Crystals that contain selenium: transverse speed of sound and shear modulus

For 11 crystals that contain selenium, we calculated the transverse speed of sound and shear modulus with PET-OMat-S+D3(BJ) in UPET, and the results are collected in the table below.

\begin{tabular}{lrr}
\hline
crystal & transverse speed of sound (km/s) & shear modulus (GPa) \\
\hline
Cd6Te4SeS (P3) & 1.5 & 12.51 \\
Cd6Te2SeS3 (P31m) & 1.5 & 11.85 \\
Cd3HgSe3S (R3m) & 1.5 & 13.81 \\
Cd4TeSeS2 (I-42m) & 1.6 & 13.67 \\
Cd2SeS (P-4m2) & 1.7 & 15.20 \\
Ga4Te5Se (P1) & 1.8 & 17.98 \\
In2Cu2TeSeS2 (P1) & 1.9 & 20.45 \\
Na2Se2S (Cmc2\_1) & 1.9 & 12.88 \\
Mg5Zn3Te2Se6 (P1) & 2.0 & 16.37 \\
BaSe (rock salt) & 2.1 & 21.80 \\
Zn4TeSe2S (P-42m) & 2.3 & 26.80 \\
\hline
\end{tabular}

- Averaged over the 5 crystals that contain cadmium, the transverse speed of sound is 1.6 km/s. The remaining ones average 2.0 km/s.
- A higher shear modulus is, for most entries, accompanied by a higher transverse speed of sound.
- One departure from this trend involves Cd2SeS and Na2Se2S: although the shear modulus of Cd2SeS is higher (15.20 GPa versus 12.88 GPa), its transverse speed of sound, 1.7 km/s, is lower than that of Na2Se2S, 1.9 km/s.